## Computed gap between filled and empty levels, maximum shift of a host atom and outward shift of the neighbours of oxygen vacancies

For 9 oxygen vacancies, gap between filled and empty levels, maximum shift of a host atom and outward shift of the neighbours were calculated with PBE in Quantum ESPRESSO and are tabulated below.

```
crystal    crystal structure                                               defect  gap between filled and empty levels (eV)  max. shift of a host atom (Å)  mean outward shift of neighbours (Å)
Li2TaNbO6                 R3            O vacancy (site 1 of 2), cell of 39 atoms                                       0.4                           0.15                                  0.06
ScTaO4                  Cmmm  O vacancy (next to 2 Sc and 1 Ta), cell of 23 atoms                                       0.0                           0.16                                  0.06
Mg2ZnCdO4             P4/mmm  O vacancy (next to 4 Mg and 2 Zn), cell of 31 atoms                                       1.4                           0.30                                  0.00
Si3GeO8                 P2/m            O vacancy (site 4 of 4), cell of 47 atoms                                       2.6                           0.10                                 −0.01
Hf3TiO8                 C222            O vacancy (site 1 of 3), cell of 35 atoms                                       0.5                           0.11                                 −0.02
TiSi3O8                 C2/m            O vacancy (site 2 of 3), cell of 35 atoms                                       0.7                           0.07                                 −0.02
Al2GaInO6              P-3m1           O vacancy (next to 3 Al), cell of 29 atoms                                       1.3                           0.06                                 −0.04
AlGaO3                  C2/m            O vacancy (4-fold site), cell of 29 atoms                                       3.0                           0.76                                 −0.13
ZrHfSi2O8              I-4m2            O vacancy (site 1 of 2), cell of 35 atoms                                       2.8                           0.22                                 −0.21
```

A larger gap between filled and empty levels tends to go with a smaller outward shift of the neighbours. One departure: the O vacancy in Mg2ZnCdO4 exceeds the O vacancy in Hf3TiO8 in gap between filled and empty levels (1.4 eV against 0.5 eV), while its outward shift of the neighbours of 0.00 Å is larger than the −0.02 Å of the O vacancy in Hf3TiO8. The gap between filled and empty levels is largest for the O vacancy in AlGaO3, at 3.0 eV, and smallest for the O vacancy in ScTaO4, at 0.0 eV.